The table lists the substitution energy, distance to the site's neighbours and change in volume per atom of 17 point defects in crystals that contain titanium, all calculated with r2SCAN in VASP.

| crystal | crystal structure | defect | substitution energy (eV) | mean distance to neighbours (Å) | change in volume (%) |
|---|---|---|---|---|---|
| TiMoC2 | R-3m | V-doped, cell of 28 atoms | −1.038 | 2.128 | −0.93 |
| TiNbAl2Ru4 | R-3m | Hf-doped, cell of 32 atoms | −0.126 | 2.680 | 0.45 |
| TiWC | P3m1 | Hf-doped, cell of 27 atoms | 0.278 | 2.191 | 1.37 |
| TiRuTe | half-Heusler | Sb-doped, cell of 24 atoms | 0.459 | 2.660 | 0.16 |
| TiTaAl12Mo2 | I4/mmm | Si-doped, cell of 32 atoms | 0.766 | 2.731 | −0.16 |
| Ti2Cu | I4/mmm | Mo-doped, cell of 27 atoms | 0.916 | 2.799 | −0.39 |
| ZrTi3N4 | Pm-3m | V-doped, cell of 32 atoms | 1.006 | 2.100 | −2.45 |
| LaTiNO2 | I2_12_12_1 | Zr-doped, cell of 30 atoms | 1.883 | 2.171 | −1.27 |
| TiTaC2 | R-3m | Cl-doped, cell of 28 atoms | 2.001 | 2.466 | 3.80 |
| HfTiW2O8 | Cmmm | N-doped, cell of 24 atoms | 3.049 | 2.049 | 0.07 |
| TiZnO3 | R-3 | Hg-doped, cell of 40 atoms | 3.355 | 2.328 | 2.37 |
| SrTiO3 | cubic perovskite | Mo-doped, cell of 40 atoms | 4.283 | 1.965 | 0.74 |
| TiSiC2 | P3m1 | Bi-doped, cell of 36 atoms | 4.632 | 2.227 | 2.24 |
| Ti2AlN | P6_3/mmc | Bi-doped, cell of 32 atoms | 5.421 | 2.694 | 3.97 |
| HfTiB4 | P6/mmm | Ag-doped, cell of 24 atoms | 6.685 | 2.475 | 2.73 |
| ZrTiN2 | R-3m | Pb-doped, cell of 28 atoms | 7.875 | 2.434 | 5.16 |
| ScTiN2 | P4/mmm | Pb-doped, cell of 32 atoms | 9.177 | 2.260 | 2.45 |

- On the whole, the change in volume per atom is larger where the substitution energy is higher, although the rule is not strict.
- Not every pair fits, however. Compared with Hf-doped TiNbAl2Ru4, Zr-doped LaTiNO2 has the higher substitution energy, 1.883 eV against −0.126 eV, and still its change in volume per atom of −1.27 % is smaller than the 0.45 % of Hf-doped TiNbAl2Ru4.
- V-doped ZrTi3N4 and Hf-doped TiWC also go against the tendency. With 1.006 eV for V-doped ZrTi3N4 and 0.278 eV for Hf-doped TiWC, V-doped ZrTi3N4 has the higher substitution energy, and yet its change in volume per atom of −2.45 % is smaller than that of Hf-doped TiWC at 1.37 %.
- Of the crystals in the table, Pb-doped ZrTiN2 has the largest change in volume per atom, at 5.16 %, while V-doped ZrTi3N4 has the smallest, at −2.45 %.

All defects considered here are neutral, with energies given for atoms exchanged with the pure elements.